For 7 crystals that contain gallium, volume per atom and density were calculated with PBEsol, using SIESTA. The results are tabulated below.

| crystal | volume per atom (Å³) | density (g/cm³) |
|---|---|---|
| GaIn3As4 (P-43m) | 27.360 | 5.42 |
| GaIn3As4 (Pm) | 27.103 | 5.47 |
| GaIn4As3P2 (Imm2) | 26.476 | 5.12 |
| AlGaIn2P4 (Pm) | 22.944 | 4.07 |
| GaIn3N4 (Pm) | 14.697 | 6.64 |
| GaInN2 (R-3m) | 11.209 | 7.87 |
| ScAlGa2O6 (R3) | 9.997 | 5.11 |

Volume per atom and density show no clear relation in this table. Density follows from two numbers, the mean atomic mass in u and the volume per atom in Å³. Their ratio times 1.6605 is the density in g/cm³. The highest density in the table belongs to GaInN2 (7.87 g/cm³), the lowest to AlGaIn2P4 (4.07 g/cm³).